## On the effective hole mass and minimum direct gap of crystals that contain phosphorus

For 7 crystals that contain phosphorus, the table gives the effective hole mass and minimum direct gap as calculated with PBE in CP2K. The structures entering these calculations are those obtained earlier by relaxation with PBEsol.

```
crystal              hole mass (mₑ)  minimum direct gap (eV)
MgTi2P2O10 (P2_1/c)           2.760                     3.30
Ga3InP4 (R3m)                 0.227                     1.05
Al2Ga6As7P (P3m1)             0.153                     0.67
ZnGeP2 (I-42d)                0.191                     1.40
AlGa4P5 (I-4)                 0.239                     2.12
Al2InP3 (Cm)                  0.374                     1.82
Ga5SbAs2P2 (I-4m2)            0.108                     0.51
```

With 3.30 eV, MgTi2P2O10 has the largest minimum direct gap of all, while the minimum direct gap of Ga5SbAs2P2, 0.51 eV, is the smallest in the table. In most cases, where the effective hole mass is larger, the minimum direct gap is larger too. Ga3InP4 and ZnGeP2 depart from this pattern. The effective hole mass is larger for Ga3InP4 (0.227 mₑ) than for ZnGeP2 (0.191 mₑ), yet the minimum direct gap of Ga3InP4, at 1.05 eV, is smaller than the 1.40 eV found for ZnGeP2.